Calculated values, SevenNet-0+D3(BJ) in SevenNet 0.13.0: volume per atom and density for 11 crystals of space group R32, one row per crystal.

<table>
<tr><th>crystal</th><th>volume per atom (Å³)</th><th>density (g/cm³)</th></tr>
<tr><td>LiTa2CuO6</td><td>10.933</td><td>8.03</td></tr>
<tr><td>GaIn3O6</td><td>12.248</td><td>6.92</td></tr>
<tr><td>LaAl2SbO6</td><td>10.697</td><td>6.37</td></tr>
<tr><td>SrTiAl2O6</td><td>10.150</td><td>4.67</td></tr>
<tr><td>AlGaO3</td><td>9.245</td><td>5.20</td></tr>
<tr><td>BaAl2SnO6</td><td>11.188</td><td>6.03</td></tr>
<tr><td>LaYAl2O6</td><td>10.564</td><td>5.94</td></tr>
<tr><td>BaZrAl2O6</td><td>10.896</td><td>5.77</td></tr>
<tr><td>MgGeO3</td><td>9.755</td><td>4.93</td></tr>
<tr><td>RbLiBi2O6</td><td>14.335</td><td>7.02</td></tr>
<tr><td>Al3GaO6</td><td>8.905</td><td>4.60</td></tr>
</table>

On the whole the density goes up with the volume per atom, with some exceptions. GaIn3O6 and LiTa2CuO6 do not fit the trend: volume per atom 12.248 Å³ against 10.933 Å³, yet density 6.92 g/cm³ against 8.03 g/cm³, so the density of GaIn3O6 is lower. Reminder for myself: mean atomic mass (u) divided by volume per atom (Å³), times 1.6605, is the density in g/cm³. LiTa2CuO6 and BaZrAl2O6 have nearly the same volume per atom (10.933 Å³ and 10.896 Å³), but clearly different densities (8.03 g/cm³ and 5.77 g/cm³). Taking only the 7 crystals that contain aluminium, I get a mean volume per atom of 10.235 Å³. The others give 11.818 Å³. I get the smallest volume per atom for Al3GaO6 (8.905 Å³) and the largest volume per atom for RbLiBi2O6 (14.335 Å³).